We look at the volume per atom and density of 9 crystals that contain tungsten. The numbers are calculated, not measured. The method is revPBE+D4, and the program is VASP. Note the difference in origin: the mean atomic mass is set by the formula, while the other values are calculated.

<table>
<tr><th>crystal</th><th>structure</th><th>volume per atom (Å³)</th><th>density (g/cm³)</th><th>mean atomic mass (u)</th></tr>
<tr><td>WS2</td><td>P6_3/mmc</td><td>16.87</td><td>8.14</td><td>82.7</td></tr>
<tr><td>WO3</td><td>P4/nmm</td><td>14.13</td><td>6.81</td><td>58.0</td></tr>
<tr><td>WGe</td><td>rock salt</td><td>16.70</td><td>12.75</td><td>128.2</td></tr>
<tr><td>WS</td><td>CsCl type</td><td>13.12</td><td>13.66</td><td>108.0</td></tr>
<tr><td>WSi2</td><td>I4/mmm</td><td>13.15</td><td>10.10</td><td>80.0</td></tr>
<tr><td>WC</td><td>Cmmm</td><td>11.32</td><td>14.37</td><td>97.9</td></tr>
<tr><td>WC</td><td>WC type</td><td>10.30</td><td>15.79</td><td>97.9</td></tr>
<tr><td>AuW</td><td>zinc blende</td><td>23.91</td><td>13.22</td><td>190.4</td></tr>
<tr><td>WC</td><td>rock salt</td><td>10.25</td><td>15.86</td><td>97.9</td></tr>
</table>

The highest density in the table is that of WC (rock salt). The lowest is that of WO3. A higher density usually means a smaller volume per atom in this table. The link is a tendency, not an exact one. Compare AuW with WO3. The density of AuW is higher, 13.22 g/cm³ against 6.81 g/cm³. But the volume per atom of AuW is larger, 23.91 Å³ against 14.13 Å³. Density is mean atomic mass divided by volume per atom. AuW has the larger volume per atom. But its mean atomic mass is 190.4 u, compared with 58.0 u for WO3. That heavier mass makes AuW the denser crystal. The mean density is 15.34 g/cm³ for the 3 crystals that contain carbon. It is 10.78 g/cm³ for the others.